For 10 crystals of space group P-6m2 that contain germanium I calculated the densities of states near the Fermi level with PBE, using CP2K, and the following table sets out the results. These values rest on structures that had already been relaxed, using PBEsol rather than the present method. One column differs from the others: the mean atomic mass is given by the formula, not by the calculations.

```
crystal     DOS within 0.2 eV of the Fermi level (states/eV per atom)  mean atomic mass (u)
Ga2CuGeN4                                                       0.140                    41
CdGeAs4O2                                                       0.385                    65
Pt4SiGe                                                         0.447                   147
Ni3Ge2                                                          0.473                    64
Pd3Ge2                                                          0.497                    93
Pd2Ir2SiGe                                                      0.501                   116
Pd4GePb                                                         0.509                   118
Pd2Ru2SiGe                                                      0.714                    86
ScTaGeO                                                         0.757                    79
Ti2VCo2Ge                                                       1.419                    56
```

I can make out no clear relation between density of states near the Fermi level and mean atomic mass in this table.

These calculations do not tell me whether all of these crystals can be made, and some of them exist only on paper.